**A table of density and volume per atom for crystals that contain gold**

The values in the following table, the density and volume per atom of 9 crystals that contain gold, were obtained from EAM calculations in LAMMPS.

| crystal | density (g/cm³) | volume per atom (Å³) |
|---|---|---|
| Mg5Au (R32) | 4.1 | 21.26 |
| Mg3Au (P6_3/mmc) | 5.4 | 20.57 |
| AuMo3 (Fm-3m) | 12.3 | 16.42 |
| AlAu2 (I4/mmm) | 13.4 | 17.37 |
| ZrAu4 (Pnma) | 15.5 | 18.81 |
| AgAu2 (P6_3/mmc) | 16.1 | 17.20 |
| Au4Mo (I4/m) | 17.1 | 17.17 |
| CuAu3 (Cmmm) | 17.2 | 15.80 |
| AuW (CsCl type) | 18.6 | 16.96 |

The volume per atom and the density largely run against each other: a larger volume per atom usually comes with a lower density. One exception is AgAu2, which has a larger volume per atom than AuMo3 (17.20 Å³ against 16.42 Å³) but a higher density (16.1 g/cm³ against 12.3 g/cm³). The higher density of AgAu2 compared with AuMo3 comes entirely from the mass of its atoms. Its volume per atom is in fact larger, but its mean atomic mass of 167.27 u, against 121.21 u for AuMo3, more than makes up for this, as density is mass per atom divided by volume per atom. At 21.26 Å³, the volume per atom of Mg5Au is the largest in the table. At the other end stands CuAu3, whose volume per atom of 15.80 Å³ is the smallest.